### Sheets that contain selenium: ionisation energy, minimum direct gap and electron affinity

The table lists the ionisation energy, minimum direct gap and electron affinity of 6 sheets that contain selenium, all calculated with r2SCAN in GPAW. We used structures already relaxed with LDA and did not relax them again.

```
crystal   ionisation energy (eV)  minimum direct gap (eV)  electron affinity (eV)
WMoSe4                     5.393                    1.716                    3.68
Sc2TeSe2                   5.888                    1.708                    4.60
Sn2Se3S                    6.337                    1.165                    5.22
ZrHfSeS3                   6.234                    1.067                    5.25
Zr2Se3S                    5.921                    0.709                    5.21
GeSnSe4                    5.954                    0.658                    5.48
```

Electron affinity and minimum direct gap roughly move against each other: where the electron affinity is larger, the minimum direct gap is mostly smaller. Sn2Se3S breaks this: its electron affinity is larger than that of Zr2Se3S, 5.22 eV against 5.21 eV, yet its minimum direct gap is larger, 1.165 eV against 0.709 eV. WMoSe4 has the largest minimum direct gap in the table, 1.716 eV, while GeSnSe4 has the smallest, 0.658 eV.